VASP 6.6.1 calculations with TPSS provided the density, lattice parameter c and density of states near the Fermi level of the 8 crystals of the NiAs type in the table.

| crystal | density (g/cm³) | c (Å) | DOS within 0.2 eV of the Fermi level (states/eV per atom) |
|---|---|---|---|
| VS | 5.19 | 6.136 | 0.799 |
| NiS | 5.69 | 5.187 | 0.648 |
| NiSe | 7.50 | 5.199 | 0.633 |
| TiS | 4.49 | 6.498 | 0.547 |
| NiAs | 7.83 | 4.999 | 0.543 |
| NbC | 7.23 | 5.602 | 0.517 |
| GaP | 4.89 | 6.106 | 0.371 |
| NbN | 7.98 | 5.921 | 0.276 |

The table shows a tendency for the density and the lattice parameter c to vary in opposite directions. NbN and NiS are one exception. NbN has the higher density of the two, 7.98 g/cm³ compared with 5.69 g/cm³, while its lattice parameter c, 5.921 Å, is larger than that of NiS, 5.187 Å. Of the crystals listed, TiS has the largest lattice parameter c (6.498 Å) and NiAs the smallest (4.999 Å).